# Calculated maximum atomic spin moment and gap between filled and empty levels of point defects in crystals that contain nitrogen

Using VASP with HSE06, the maximum atomic spin moment and gap between filled and empty levels were calculated for 7 point defects in crystals that contain nitrogen, and the results are collected below. Prior to these calculations, all structures were relaxed using PBEsol.

| crystal | crystal structure | defect | max. spin moment of an atom (μB) | gap between filled and empty levels (eV) |
|---|---|---|---|---|
| Li3N | P6/mmm | Mn-doped, +1% biaxial strain in the (0001) plane, cell of 32 atoms | 3.795 | 0.98 |
| AgCSN | C2/c | Bi-doped, cell of 32 atoms | 0.318 | 0.93 |
| Si2GeN4 | Cc | C-doped, cell of 28 atoms | 0.377 | 2.39 |
| InAlN2 | P3m1 | 5.56% C | 0.289 | 0.00 |
| AlBN2 | P3m1 | Zn-doped, cell of 36 atoms | 0.158 | 0.00 |
| Al3InN4 | Cm | Al vacancy (site 1 of 3), cell of 31 atoms | 0.531 | 0.80 |
| Si3Ge3N8 | C2 | Ge vacancy (site 2 of 2), cell of 27 atoms | 0.548 | 1.27 |

The table shows a tendency for gap between filled and empty levels and maximum atomic spin moment to increase together: where the gap between filled and empty levels is larger, the maximum atomic spin moment is mostly larger. C-doped Si2GeN4 and Mn-doped Li3N run against this tendency. The gap between filled and empty levels of C-doped Si2GeN4 is larger (2.39 eV against 0.98 eV), yet its maximum atomic spin moment is smaller (0.377 μB against 3.795 μB).